We calculated the formation energy and lattice parameter a of 8 crystals of space group Fm-3m that contain fluorine with vdW-DF-cx in SIESTA. The results are collected in the table below. Only the mean atomic mass does not come from the calculations. It is computed from the formula. Some of these crystals exist only on paper. Calculations like these do not show which of them can be made.

```
crystal    formation energy (eV/atom)  mean atomic mass (u)   a (Å)
Cs2AgPdF6                     −2.2045                    59  8.7688
Rb2AgPdF6                     −2.1648                    50  8.6585
K2AgPdF6                      −2.1304                    41  8.6043
CaZrF6                        −3.9336                    31  8.5640
Na2AgPdF6                     −1.9245                    37  8.5318
CaHfF6                        −3.9717                    42  8.5298
CaTiF6                        −3.7661                    25  8.2834
CaSiF6                        −3.4769                    23  7.9325
```

- As a rule of thumb for this table, the higher the mean atomic mass, the larger the lattice parameter a. Not every pair of crystals follows it.
- Compare CaHfF6 and CaZrF6. CaHfF6 has the higher mean atomic mass, 42 u against 31 u. Its lattice parameter a, however, is smaller: 8.5298 Å against 8.5640 Å.
- The mean lattice parameter a is 8.3274 Å for the 4 crystals that contain calcium and 8.6409 Å for the crystals that do not.
- The lattice parameter a is largest for Cs2AgPdF6, at 8.7688 Å, and smallest for CaSiF6, at 7.9325 Å.
- The series Na2AgPdF6 8.5318 Å, K2AgPdF6 8.6043 Å, Rb2AgPdF6 8.6585 Å, Cs2AgPdF6 8.7688 Å differs in one element only, which moves down a group of the periodic table. Along the series the lattice parameter a increases at every step.